# Table of effective electron mass and lattice parameter a for crystals with the cubic perovskite structure

The table lists the effective electron mass and lattice parameter a of 7 crystals with the cubic perovskite structure, calculated with vdW-DF in SIESTA 5.4.2.

```json
[
  {"crystal": "CaHfO3", "electron mass (mₑ)": 0.5, "a (Å)": 4.14},
  {"crystal": "CaSnO3", "electron mass (mₑ)": 0.2, "a (Å)": 4.13},
  {"crystal": "KTaO3", "electron mass (mₑ)": 0.4, "a (Å)": 4.05},
  {"crystal": "SrTiO3", "electron mass (mₑ)": 0.6, "a (Å)": 3.98},
  {"crystal": "CaTiO3", "electron mass (mₑ)": 0.6, "a (Å)": 3.92},
  {"crystal": "LaAlO3", "electron mass (mₑ)": 0.7, "a (Å)": 3.85},
  {"crystal": "ScAlO3", "electron mass (mₑ)": 0.7, "a (Å)": 3.68}
]
```

As a tendency, crystals with a larger lattice parameter a showed a smaller effective electron mass. A counterexample was CaHfO3 compared with CaSnO3. Its lattice parameter a of 4.14 Å exceeded the 4.13 Å of CaSnO3, but its effective electron mass of 0.5 mₑ was larger than the 0.2 mₑ of CaSnO3. The lattice parameter a of CaHfO3 (4.14 Å) was close to that of CaSnO3 (4.13 Å), yet their effective electron mass differed clearly, 0.5 mₑ against 0.2 mₑ.